The following table gives band gap and ionisation energy for each of 12 films with (11-20) faces, as calculated at the MS2 level in VASP 6.6.1. The crystal structures used here had been relaxed beforehand with r2SCAN.

| crystal | crystal structure | film | band gap (eV) | ionisation energy (eV) |
|---|---|---|---|---|
| CdPbTeSe(11-20) | R3m | 8.5 Å | 1.17 | 4.99 |
| CsAsF6(11-20) | R-3 | 11.1 Å | 6.22 | 9.47 |
| Al3Ga2Sb5(11-20) | R3m | 8.7 Å | 0.89 | 4.95 |
| AlBPN(11-20) | P3m1 | 7.9 Å | 2.10 | 5.35 |
| MgCdSeS(11-20) | P3m1 | 10.4 Å | 2.36 | 6.04 |
| AlInAs2(11-20) | P3m1 | 10.4 Å | 1.42 | 5.30 |
| MgZnTe2(11-20) | R3m | 8.8 Å | 2.44 | 5.70 |
| SiSn(11-20) | wurtzite | 4.2 Å, H-capped | 3.07 | 5.68 |
| Pb2SeS(11-20) | R-3m | 4.3 Å | 1.80 | 4.90 |
| Si2GeSn(11-20) | R3m | 4.1 Å, H-capped | 2.46 | 5.27 |
| Al2InBP4(11-20) | P3m1 | 9.4 Å | 1.29 | 5.17 |
| MgPbSeS(11-20) | P-6m2 | 9.9 Å | 1.23 | 5.24 |

At the upper end of the ionisation energy column stands CsAsF6(11-20) with 9.47 eV. At the lower end stands Pb2SeS(11-20) with 4.90 eV. There is a general tendency for the ionisation energy to be higher in crystals whose band gap is larger. Against this trend, Pb2SeS(11-20) has a larger band gap than MgPbSeS(11-20) (1.80 eV versus 1.23 eV), and still the ionisation energy of Pb2SeS(11-20) is lower: 4.90 eV against 5.24 eV.